Calculated maximum shift of a host atom and outward shift of the neighbours of niobium vacancies

Here we list 15 niobium vacancies together with their maximum shift of a host atom and outward shift of the neighbours. The values are results of r2SCAN calculations that we run in the unnamed code.

| crystal | crystal structure | defect | max. shift of a host atom (Å) | mean outward shift of neighbours (Å) |
|---|---|---|---|---|
| Nb3Mo13 | Pm-3m | Nb vacancy, cell of 31 atoms | 0.041 | -0.041 |
| NbW3 | P4/mmm | Nb vacancy, cell of 31 atoms | 0.048 | -0.048 |
| NbP | I4_1md | Nb vacancy, cell of 35 atoms | 0.061 | -0.007 |
| TaNb3N4 | Imm2 | Nb vacancy (site 2 of 2), cell of 31 atoms | 0.077 | 0.037 |
| Nb5W2 | I4/mmm | Nb vacancy (site 1 of 3), cell of 34 atoms | 0.088 | -0.085 |
| NbCr2 | cubic Laves | Nb vacancy, cell of 23 atoms | 0.090 | -0.041 |
| TiNbB2 | Amm2 | Nb vacancy, cell of 27 atoms | 0.093 | 0.030 |
| Ta3Nb2C5 | R-3m | Nb vacancy, cell of 39 atoms | 0.095 | 0.038 |
| Nb6AlSiC4 | P-6m2 | Nb vacancy (site 1 of 3), cell of 47 atoms | 0.115 | 0.014 |
| Nb2CO | Imm2 | Nb vacancy (next to 4 C and 2 O), cell of 35 atoms | 0.131 | 0.115 |
| TiNb3N4 | P-6m2 | Nb vacancy (site 1 of 2), cell of 31 atoms | 0.150 | 0.078 |
| Ta2Nb3N5 | P-6m2 | Nb vacancy (site 2 of 2), cell of 39 atoms | 0.160 | 0.074 |
| HfNb3O8 | R-3m | Nb vacancy (site 2 of 2), cell of 35 atoms | 0.257 | 0.194 |
| Ba3Nb2ZnO9 | P-3m1 | Nb vacancy, cell of 29 atoms | 0.332 | 0.243 |
| Ba2CaNb4PbO12 | I4/mmm | Nb vacancy, cell of 39 atoms | 0.537 | 0.140 |

As a rule, where the outward shift of the neighbours is larger, the maximum shift of a host atom is larger too. The tendency does not hold for the Nb vacancy in Nb3Mo13 and the Nb vacancy in Nb5W2. With -0.041 Å against -0.085 Å, the Nb vacancy in Nb3Mo13 has the larger outward shift of the neighbours, yet its maximum shift of a host atom (0.041 Å) is smaller than that of the Nb vacancy in Nb5W2 (0.088 Å). For outward shift of the neighbours, the values run between -0.085 Å for the Nb vacancy in Nb5W2 and 0.243 Å for the Nb vacancy in Ba3Nb2ZnO9. Averaging the outward shift of the neighbours gives 0.173 Å over the 4 crystals that contain oxygen and 0.004 Å over the others.